Calculated bulk modulus, Poisson's ratio and Young's modulus of crystals of four elements

The table lists the bulk modulus, Poisson's ratio and Young's modulus of 12 crystals of four elements, calculated with MACE-MPA-0 in MACE.

```
crystal	structure	bulk modulus (GPa)	Poisson's ratio	Young's modulus (GPa)
Ti2GeSnO8	P-1	193	0.273	262.82
CoRuSiGe	P2_1	188	0.273	260.70
La2ScAlO6	P4/mmm	177	0.257	257.93
ZrFe6Si5Ge	P-6m2	164	0.243	252.26
ScTaZnRe	F-43m	171	0.330	174.74
ZrHfNi8As4	Cmmm	165	0.338	160.40
Sc3AlGa4O12	P1	140	0.320	151.73
BaSrSb2O6	Cm	110	0.353	97.35
In4TeSeO4	C2/m	72	0.340	69.04
ZnSiSbP	I2_12_12_1	65	0.328	67.42
ZnSnSbP	Pmm2	55	0.338	52.94
ZrZnCu2Se4	I-42m	56	0.419	27.20
```

In most cases the bulk modulus is higher where the Young's modulus is higher. Compared with ScTaZnRe, ZrFe6Si5Ge has a higher Young's modulus (252.26 GPa against 174.74 GPa), while its bulk modulus is lower (164 GPa against 171 GPa). Among the listed crystals, Young's modulus is highest for Ti2GeSnO8 (262.82 GPa) and lowest for ZrZnCu2Se4 (27.20 GPa).

Calculations of this type do not determine synthesisability. Several of the crystals considered may exist only on paper.